We consider 11 crystals of space group P4/nmm that contain ruthenium. Their density and basal-plane phonon-limited resistivity at 300 K were computed in the unnamed plane-wave code at the PBEsol level and are listed below.

```
crystal  density (g/cm³)  basal-plane phonon-limited resistivity at 300 K (μΩ cm)
IrRu              17.778                                                     6.84
PtRu              17.355                                                     7.33
RhRu              12.616                                                     7.37
TaRuGe            12.570                                                    33.60
PdRu              12.348                                                     7.27
NiRu              11.092                                                     8.83
TiRuGe             7.793                                                    32.82
LaGaRu             7.765                                                    52.08
RuSiGe             7.448                                                    37.02
LaRuC              7.416                                                    71.57
LaRuSi             7.142                                                    50.14
```

Among these crystals, the density of IrRu is highest, namely 17.778 g/cm³. That of LaRuSi is lowest, namely 7.142 g/cm³. Crystals with a higher basal-plane phonon-limited resistivity at 300 K tend to have a lower density. The rule is not strict. RhRu is an exception. Its basal-plane phonon-limited resistivity at 300 K is higher than that of PdRu (7.37 μΩ cm against 7.27 μΩ cm). Yet its density, 12.616 g/cm³, is higher than that of PdRu, 12.348 g/cm³. A similar basal-plane phonon-limited resistivity at 300 K does not imply a similar density. For PtRu the values are 7.33 μΩ cm and 17.355 g/cm³. For RhRu they are 7.37 μΩ cm and 12.616 g/cm³.